The table lists the formation energy, shear modulus and Poisson's ratio of 17 crystals of space group C2/m, calculated with PET-MAD-S 1.6+D3(BJ) in UPET.

| crystal | formation energy (eV/atom) | shear modulus (GPa) | Poisson's ratio |
|---|---|---|---|
| Zr2Hf3S10 | -1.898 | 24 | 0.24 |
| YSc5N6 | -2.237 | 161 | 0.17 |
| Y6ScAlN8 | -1.921 | 109 | 0.23 |
| Zr4HfSn3S16 | -1.380 | 21 | 0.24 |
| Ga2Se5 | -0.475 | 16 | 0.22 |
| Bi2Sb4Te3Se6 | -0.261 | 18 | 0.28 |
| Hf4TiSe10 | -1.495 | 25 | 0.22 |
| CaMg3Cl8 | -2.348 | 14 | 0.25 |
| Bi6Te3Se4S2 | -0.366 | 18 | 0.28 |
| Sb2Te2Se | -0.182 | 18 | 0.26 |
| Nb2Sn3S10 | -0.817 | 24 | 0.22 |
| Sb4Se3S3 | -0.292 | 20 | 0.27 |
| Sn2Se3S | -0.472 | 20 | 0.27 |
| Zr4Hf3SnS16 | -1.724 | 23 | 0.24 |
| Bi2Sb2Se5S | -0.377 | 21 | 0.26 |
| GeSeS | -0.271 | 20 | 0.29 |
| Bi2Sb2Te3Se3 | -0.293 | 18 | 0.27 |

The data show a general trend of formation energy rising with Poisson's ratio. Compared with Ga2Se5, CaMg3Cl8 has a higher Poisson's ratio (0.25 against 0.22), while its formation energy is lower (-2.348 eV/atom against -0.475 eV/atom).

Bi6Te3Se4S2 and Sb2Te2Se also depart from the trend. Bi6Te3Se4S2 has the higher Poisson's ratio (0.28 against 0.26), but its formation energy is lower than that of Sb2Te2Se (-0.366 eV/atom against -0.182 eV/atom). Mean formation energy: -0.448 eV/atom for the 10 crystals that contain selenium, -1.761 eV/atom for the rest. The formation energy ranges from -2.348 eV/atom for CaMg3Cl8 to -0.182 eV/atom for Sb2Te2Se.